**Fermi velocity, density of states near the Fermi level and volume per atom for a set of crystals of three elements**

Below are the Fermi velocity, density of states near the Fermi level and volume per atom of 14 crystals of three elements. All values come from calculations with LDA in CP2K 2026.2.

| crystal | structure | mean Fermi velocity (×10⁵ m/s) | DOS within 0.2 eV of the Fermi level (states/eV per atom) | volume per atom (Å³) |
|---|---|---|---|---|
| Co2PF | R-3m | 2.73 | 0.7 | 9.817 |
| ZrTiN2 | P4/mmm | 7.55 | 0.4 | 10.459 |
| TiMoH | Cm | 4.16 | 0.7 | 10.894 |
| ZrTiC2 | R-3m | 5.51 | 0.2 | 11.049 |
| TiAlCu2 | Heusler | 5.02 | 0.4 | 12.824 |
| CdSiN2 | P-6m2 | 4.33 | 0.4 | 13.847 |
| CuSnO2 | I4mm | 3.25 | 0.5 | 14.906 |
| Co2SeS | P4mm | 2.24 | 1.1 | 15.621 |
| VGaGe2 | R3m | 4.43 | 0.7 | 15.914 |
| Zn2InHg | F-43m | 16.31 | 0.3 | 19.267 |
| Zn2HgSn | F-43m | 11.62 | 0.4 | 19.639 |
| CuBiS2 | R3m | 5.02 | 0.5 | 21.989 |
| CuBiSe2 | R3m | 4.68 | 0.4 | 25.409 |
| CuBiTe2 | R3m | 4.41 | 0.4 | 31.201 |

Of the crystals in the table, Zn2InHg has the highest Fermi velocity (16.31 ×10⁵ m/s) and Co2SeS has the lowest Fermi velocity (2.24 ×10⁵ m/s). There is a general trend in the table. When the Fermi velocity is higher, the density of states near the Fermi level is in most cases lower. The trend does not hold for CuBiS2 and CdSiN2. Although CuBiS2 has the higher Fermi velocity, 5.02 ×10⁵ m/s compared with 4.33 ×10⁵ m/s, its density of states near the Fermi level of 0.5 states/eV per atom is higher than that of CdSiN2, 0.4 states/eV per atom. Another case is VGaGe2 against CuSnO2. With 4.43 ×10⁵ m/s, VGaGe2 has a higher Fermi velocity than CuSnO2, which has 3.25 ×10⁵ m/s. Even so, the density of states near the Fermi level of VGaGe2, 0.7 states/eV per atom, is higher than that of CuSnO2, 0.5 states/eV per atom. Going down the group in the series CuBiS2 5.02 ×10⁵ m/s, CuBiSe2 4.68 ×10⁵ m/s, CuBiTe2 4.41 ×10⁵ m/s, the Fermi velocity falls without interruption.